This brief covers 6 crystals of space group P-4m2. The densities of states near the Fermi level in the table come from my SCAN calculations in VASP. All calculations start from structures relaxed with PBE. Unlike the other columns, the mean atomic mass follows from the formula alone.

| crystal | DOS within 0.2 eV of the Fermi level (states/eV per atom) | mean atomic mass (u) |
|---|---|---|
| Cu2NF | 0.33 | 40 |
| GaSbN2 | 0.32 | 55 |
| BiSbO4 | 0.21 | 66 |
| MnFeNi3Pd3 | 0.50 | 76 |
| LiInSnSb2 | 0.39 | 97 |
| LiTlSnSb2 | 0.29 | 115 |

MnFeNi3Pd3 has the highest density of states near the Fermi level here (0.50 states/eV per atom), while BiSbO4 has the lowest (0.21 states/eV per atom). The mean atomic mass does not follow the density of states near the Fermi level in any clear way here.